Band gaps of crystals of space group I4mm that contain bromine

The table holds calculated band gaps of 9 crystals of space group I4mm that contain bromine. Method: HSE06@PBE. Program: GPAW. These calculations start from structures relaxed with another method, PBEsol. No calculation is needed for the mean atomic mass. The formula gives it.

```
crystal,band gap (eV),mean atomic mass (u)
Sr4H4BrCl3,5.099,45
Sr4H4Br3Cl,4.891,52
Rb2SnBrCl5,3.324,61
Cs2SnBrCl5,3.438,71
Cs2NaLaBr5Cl,5.720,86
BaBiBrO2,2.902,92
Cs2GePbIBr5,1.377,107
Cs2SnI4BrCl,1.020,112
Cs2AgBiI5Br,1.396,130
```

Cs2NaLaBr5Cl has the largest band gap in the table, 5.720 eV. The smallest band gap belongs to Cs2SnI4BrCl, with 1.020 eV. Crystals with a higher mean atomic mass mostly have a smaller band gap.

Cs2NaLaBr5Cl and Sr4H4Br3Cl break the trend. The mean atomic mass is higher for Cs2NaLaBr5Cl (86 u) than for Sr4H4Br3Cl (52 u). The band gap is larger for Cs2NaLaBr5Cl (5.720 eV) than for Sr4H4Br3Cl (4.891 eV). Of the crystals in the table, 3 contain iodine. Mean band gap of this group: 1.264 eV. Mean band gap of the others: 4.229 eV.